Calculations with PET-OMat-S in UPET gave the elastic constant C12, elastic constant C44, shear modulus and maximum zone-centre phonon frequency without LO shift of 14 crystals of space group P3m1 that contain palladium, which are listed here.

```
crystal,C12 (GPa),C44 (GPa),shear modulus (GPa),"max. phonon at Γ, no LO shift (cm⁻¹)"
InAgAuPd,73.38,37.71,18.05,186.2
AgPd2Sn2,86.43,22.88,25.95,188.2
In2Ni2Pd,103.74,28.91,31.11,245.8
CuPd2Sb,84.81,52.04,23.02,209.1
MnFePd9Pt,111.87,45.62,55.05,218.0
NiPd2IrSi2,171.05,60.55,43.90,381.4
CoNiPd2,139.57,45.99,60.08,280.9
Co7Pd3,137.19,67.02,79.67,287.2
In2AuPd2,78.99,14.85,21.66,189.2
NiAuPd2,143.57,39.88,42.19,233.5
NiPdGe,168.38,26.60,19.34,253.8
Pd3Pt2Ge2Sn3,83.71,17.17,5.79,193.9
Co10NiPd,113.42,74.50,89.63,290.8
InAu2PdSb,66.95,34.46,10.38,146.5
```

Crystals with a higher maximum zone-centre phonon frequency without LO shift tend to have a higher elastic constant C12. The tendency does not hold for Co10NiPd and NiAuPd2. Although Co10NiPd has the higher maximum zone-centre phonon frequency without LO shift, 290.8 cm⁻¹ compared with 233.5 cm⁻¹, its elastic constant C12 of 113.42 GPa is lower than the 143.57 GPa of NiAuPd2.